For 10 crystals of space group R-3m, the volume per atom and net spin moment per atom were obtained from PBEsol calculations in the unnamed plane-wave code and are collected in the following table.

```
crystal      volume per atom (Å³)  net moment per atom (μB)
Cs4MoPbCl12                 30.45                      0.10
K4MoPbCl12                  27.16                      0.10
Rb4MoPbCl12                 28.31                      0.11
Ta6Fe7                      13.52                      0.61
Ni                          10.40                      0.64
TiNb2Co4Ag                  13.33                      0.29
AlGaFe3                     12.92                      1.06
CoRu                        11.93                      0.49
Nb3Co4Ag                    13.71                      0.23
FeCoRuGe                    12.20                      1.16
```

Down the group, the net spin moment per atom varies without a consistent direction: K4MoPbCl12 0.10 μB, Rb4MoPbCl12 0.11 μB, Cs4MoPbCl12 0.10 μB. In most cases, the net spin moment per atom is smaller where the volume per atom is larger.

This tendency does not hold for AlGaFe3 and CoRu. Although AlGaFe3 has the larger volume per atom of the two (12.92 Å³ against 11.93 Å³), its net spin moment per atom, 1.06 μB, is larger than that of CoRu, 0.49 μB. A mean net spin moment per atom of 0.94 μB is obtained for the 3 crystals that contain iron, and one of 0.28 μB for the remaining crystals.